### Comparing band gap, elastic constant C13, elastic constant C11 and elastic constant C44 across crystals that contain cadmium

Here we look at 12 crystals that contain cadmium. For each one the table gives band gap, elastic constant C13, elastic constant C11 and elastic constant C44, calculated with PBEsol using VASP. The band gaps here come from PBEsol, and such band gaps are usually smaller than measured ones.

```
crystal	band gap (eV)	C13 (GPa)	C11 (GPa)	C44 (GPa)
Al2Cd (CdI2 type)	0.0	57.60	109.07	12.4
RbCdP (P4/nmm)	0.5	15.70	69.55	12.8
LiAlCd2Te4 (I-42m)	1.5	29.69	46.67	19.1
ZnCd3Te4 (P-4m2)	0.7	37.13	68.99	22.1
Cd2SnSe2S (I4mm)	0.0	36.97	89.04	22.6
Be3Cd3SeS5 (P3m1)	1.6	47.85	96.88	22.8
AlGaCdTe4 (I-4)	1.3	25.53	43.55	25.0
AlCdS2F (P4/mmm)	0.0	36.46	166.41	26.8
Al2CdSe4 (I-4)	2.0	30.91	53.65	30.1
CdSnS2 (R-3m)	0.2	55.88	112.49	31.6
TiCd (P4/nmm)	0.0	68.22	193.49	55.7
CdPd (P4/mmm)	0.0	128.18	189.33	77.6
```

Sorting the rows by band gap reveals a pattern. Crystals whose band gap is larger tend to have an elastic constant C11 that is lower, though not in every case. Not every pair fits. Compare Be3Cd3SeS5 (band gap 1.6 eV, elastic constant C11 96.88 GPa) with ZnCd3Te4 (band gap 0.7 eV, elastic constant C11 68.99 GPa). The band gap is larger for Be3Cd3SeS5, and yet the elastic constant C11 is higher. Another exception is CdSnS2 compared with Cd2SnSe2S. CdSnS2 has the larger band gap, 0.2 eV against 0.0 eV. Yet its elastic constant C11 is higher, 112.49 GPa compared with 89.04 GPa. For the band gap, a mean of 1.2 eV holds for the 3 crystals that contain selenium, and a mean of 0.5 eV for the others.